Calculated mean nearest-neighbour distance, minimum optical phonon frequency and maximum zone-centre phonon frequency without LO shift for crystals of space group P-4m2

Here we compare mean nearest-neighbour distance, minimum optical phonon frequency and maximum zone-centre phonon frequency without LO shift for 12 crystals of space group P-4m2. The values come from calculations with PET-OMat-S, run in UPET.

```
crystal	mean nearest-neighbour distance (Å)	min. optical phonon at Γ (cm⁻¹)	max. phonon at Γ, no LO shift (cm⁻¹)
BiVO4	2.1903	114	564
Hf2TiVO8	1.9915	-141	678
AlInAs2	2.5424	69	336
InCuTe2	2.6704	44	169
LiInTe2	2.7823	41	302
B2AsN	1.7921	307	805
TiMoS4	2.4044	-93	383
Fe3Co3Pt2	2.5934	89	243
KCuTeN2	2.3646	-224	333
Pb3C	2.5802	25	435
GaSbP2	2.4799	59	296
InBSb2	2.4951	51	468
```

In most cases, the mean nearest-neighbour distance is smaller when the maximum zone-centre phonon frequency without LO shift is higher. This is a tendency, not a law. Pb3C goes against this. Its maximum zone-centre phonon frequency without LO shift is higher than that of KCuTeN2, 435 cm⁻¹ against 333 cm⁻¹. Yet its mean nearest-neighbour distance is larger: 2.5802 Å against 2.3646 Å. Mean nearest-neighbour distance spans from 1.7921 Å for B2AsN to 2.7823 Å for LiInTe2. So LiInTe2 has the largest mean nearest-neighbour distance and B2AsN the smallest mean nearest-neighbour distance. Read negative values in the table as imaginary frequencies. When one appears, the structure cannot be stable in this arrangement.